# Computed elastic constant C13, Poisson's ratio, bulk modulus and transverse speed of sound of crystals of space group R-3m

Using PBEsol within Quantum ESPRESSO 7.5, we calculated the elastic constant C13, Poisson's ratio, bulk modulus and transverse speed of sound of 8 crystals of space group R-3m. The results are collected in the table.

| crystal | C13 (GPa) | Poisson's ratio | bulk modulus (GPa) | transverse speed of sound (km/s) |
|---|---|---|---|---|
| BaZn | 11.43 | 0.22 | 25 | 1.8 |
| Ca2BrN | 28.49 | 0.23 | 61 | 3.3 |
| LiYS2 | 25.19 | 0.24 | 52 | 3.1 |
| NaYF4 | 25.22 | 0.25 | 54 | 2.9 |
| Sr2IN | 24.42 | 0.25 | 47 | 2.4 |
| MgZnSe2 | 42.19 | 0.29 | 73 | 2.6 |
| Y3GaN4 | 95.24 | 0.32 | 177 | 3.4 |
| CaZnO2 | 57.32 | 0.37 | 145 | 2.9 |

With some exceptions, the crystals with a higher Poisson's ratio also show a higher elastic constant C13. A counterexample is given by Sr2IN and Ca2BrN. With a Poisson's ratio of 0.25, Sr2IN exceeds Ca2BrN (0.23) in this respect, but its elastic constant C13, 24.42 GPa, is lower than the 28.49 GPa found for Ca2BrN. Of all entries, CaZnO2 shows the highest Poisson's ratio, 0.37, whereas the Poisson's ratio of BaZn, 0.22, is the lowest.